### Surface energy and mean nearest-neighbour distance of films with (101) faces that contain oxygen

The table holds surface energy and mean nearest-neighbour distance for 18 films with (101) faces that contain oxygen. The values come from MACE-MPA-0 calculations run in MACE.

| crystal | crystal structure | film | surface energy (J/m²) | mean nearest-neighbour distance (Å) |
|---|---|---|---|---|
| HfO2(101) | P4_2/nmc | 8.8 Å | 1.012 | 2.0794 |
| Gd2SeO2(101) | I4/mmm | 3.6 Å | 0.758 | 2.3195 |
| SiO2(101) | rutile | 9.0 Å | 1.651 | 1.6942 |
| CuO(101) | P4_2/mmc | 10.3 Å | 0.540 | 1.8975 |
| Sr3Al2O6(101) | I4/mmm | 3.7 Å | 0.860 | 2.0069 |
| Ce2BiO2(101) | I4/mmm | 3.8 Å | 0.630 | 2.3983 |
| Bi2TeO2(101) | I4/mmm | 11.4 Å | 0.406 | 2.4299 |
| GeO2(101) | P4_12_12 | 12.3 Å | 0.784 | 1.7822 |
| Sc2BiBrO4(101) | P4/mmm | 10.8 Å | 0.386 | 2.1382 |
| CaWO4(101) | I4_1/a | 9.5 Å | 0.651 | 1.9130 |
| Y2BiO2(101) | I4/mmm | 3.7 Å | 0.644 | 2.3640 |
| Zr4HfO10(101) | I4/m | 8.5 Å | 0.778 | 2.0534 |
| Gd2BiO2(101) | I4/mmm | 3.7 Å | 0.826 | 2.3989 |
| IrO2(101) | rutile | 12.9 Å | 1.737 | 1.9567 |
| ScVO4(101) | I4_1/a | 4.4 Å | 0.346 | 1.7902 |
| Cu2GeO4(101) | I-42m | 4.1 Å | 0.444 | 1.8010 |
| AgO(101) | P4_2/mmc | 11.1 Å | 0.403 | 2.1112 |
| Ce2TeO2(101) | I4/mmm | 3.9 Å | 0.616 | 2.3724 |

Of all entries, Bi2TeO2(101) has the largest mean nearest-neighbour distance, at 2.4299 Å, and SiO2(101) the smallest, at 1.6942 Å. In this table, surface energy and mean nearest-neighbour distance show no clear relation. CaWO4(101) and Y2BiO2(101) have nearly the same surface energy (0.651 J/m² and 0.644 J/m²) but clearly different mean nearest-neighbour distance (1.9130 Å and 2.3640 Å).